For each of 8 films with (110) faces, the band gap, electron affinity and ionisation energy were calculated with RPBE+D3 in GPAW 26.7.0 and entered in the table below. Before these calculations, all structures were relaxed with PBEsol.

| crystal | crystal structure | film | band gap (eV) | electron affinity (eV) | ionisation energy (eV) |
|---|---|---|---|---|---|
| SiO2(110) | I-42d | 5.3 Å | 4.46 | 2.604 | 7.1 |
| Rb3I2Br(110) | P4/mmm | 12.1 Å | 3.48 | 1.499 | 5.0 |
| MgO(110) | rock salt | 10.4 Å | 2.11 | 2.389 | 4.5 |
| InP(110) | – | 8 Å, P at the surface | 1.40 | 3.764 | 5.2 |
| BaTe(110) | rock salt | 19.7 Å | 1.35 | 2.505 | 3.9 |
| InAs(110) | zinc blende | 10.8 Å | 0.75 | 4.019 | 4.8 |
| In2SbP(110) | – | 8 Å, Sb at the surface | 0.57 | 3.569 | 4.1 |
| AlSb(110) | zinc blende | 10.9 Å | 0.54 | 4.049 | 4.6 |

The band gap and the electron affinity broadly run against each other: crystals whose band gap is larger mostly have a smaller electron affinity. The tendency fails for SiO2(110) relative to MgO(110): the band gap is larger for SiO2(110) (4.46 eV, as against 2.11 eV), whereas the electron affinity is larger (2.604 eV, as against 2.389 eV). The band gap ranges from 0.54 eV for AlSb(110) to 4.46 eV for SiO2(110). A mean band gap of 0.91 eV is found for the 3 crystals that contain indium, and of 2.39 eV for the rest.